## Calculated defect formation energy and maximum shift of a host atom for point defects in crystals that contain iron

For each of 19 point defects in crystals that contain iron, the following table gives the defect formation energy and maximum shift of a host atom as calculated with PBE in VASP.

<table>
<tr><th>crystal</th><th>crystal structure</th><th>defect</th><th>defect formation energy (eV)</th><th>max. shift of a host atom (Å)</th></tr>
<tr><td>NbFeSb</td><td>half-Heusler</td><td>Sb-on-Nb antisite, cell of 24 atoms</td><td>1.7</td><td>0.049</td></tr>
<tr><td>NbFeO4</td><td>Cmmm</td><td>Fe-on-Nb antisite, cell of 36 atoms</td><td>5.7</td><td>0.150</td></tr>
<tr><td>SrMg2FeH8</td><td>P-3m1</td><td>H vacancy (next to 1 Fe), cell of 35 atoms</td><td>1.3</td><td>0.122</td></tr>
<tr><td>LiFeP</td><td>P4/nmm</td><td>Li-on-Fe antisite, cell of 24 atoms</td><td>0.7</td><td>0.113</td></tr>
<tr><td>Fe2Co2NiPt</td><td>P4mm</td><td>Ni vacancy, cell of 23 atoms</td><td>1.0</td><td>0.079</td></tr>
<tr><td>FeNi3</td><td>Cu3Au type</td><td>H interstitial, cell of 33 atoms</td><td>0.1</td><td>0.030</td></tr>
<tr><td>Al3FeCo4</td><td>Im-3m</td><td>Co vacancy, cell of 31 atoms</td><td>1.4</td><td>0.072</td></tr>
<tr><td>AlFe2BiO6</td><td>R3</td><td>Fe interstitial, cell of 41 atoms</td><td>1.3</td><td>0.395</td></tr>
<tr><td>Fe2Co3Pt3</td><td>P-4m2</td><td>Fe-on-Co antisite (next to 4 Co, 4 Fe and 4 Pt), cell of 32 atoms</td><td>0.0</td><td>0.046</td></tr>
<tr><td>AlFeBi2O6</td><td>R3</td><td>O vacancy (3-fold site), cell of 29 atoms</td><td>3.2</td><td>0.699</td></tr>
<tr><td>FeTeSe</td><td>Pmn2_1</td><td>Fe vacancy, cell of 23 atoms</td><td>1.3</td><td>0.138</td></tr>
<tr><td>LiTiFeO4</td><td>Imm2</td><td>O interstitial, cell of 29 atoms</td><td>2.0</td><td>0.684</td></tr>
<tr><td>FePd</td><td>P4/mmm</td><td>Pd-on-Fe antisite, +1.2% biaxial strain in the (001) plane, cell of 32 atoms</td><td>0.0</td><td>0.044</td></tr>
<tr><td>Sr2FeH6</td><td>Fm-3m</td><td>Fe interstitial, cell of 37 atoms</td><td>2.5</td><td>0.151</td></tr>
<tr><td>FeS2</td><td>Pnnm</td><td>Fe-on-S antisite, +2% biaxial strain in the (001) plane, cell of 24 atoms</td><td>1.8</td><td>0.048</td></tr>
<tr><td>NaFeN</td><td>Cmc2_1</td><td>Na vacancy, −1% biaxial strain in the (10-10) plane, cell of 23 atoms</td><td>0.7</td><td>0.039</td></tr>
<tr><td>FeNi6Pt</td><td>P4/mmm</td><td>Ni vacancy (next to 4 Fe and 8 Ni), cell of 31 atoms</td><td>1.7</td><td>0.039</td></tr>
<tr><td>Fe3N</td><td>P6_322</td><td>N vacancy, cell of 23 atoms</td><td>0.6</td><td>0.047</td></tr>
<tr><td>FeP2</td><td>Pnnm</td><td>Fe vacancy, cell of 23 atoms</td><td>1.9</td><td>0.152</td></tr>
</table>

Moving to entries with a higher defect formation energy, one usually finds that the maximum shift of a host atom is larger as well. Compared with the Li-on-Fe antisite in LiFeP, the Ni vacancy in FeNi6Pt has a higher defect formation energy (1.7 eV vs. 0.7 eV) and still a smaller maximum shift of a host atom (0.039 Å vs. 0.113 Å), contrary to the trend. Averaged over the 4 entries that contain oxygen, the defect formation energy is 3.1 eV, whereas the remaining crystals average 1.1 eV. Only neutral defects are considered here, and the atoms involved are exchanged with the pure elements.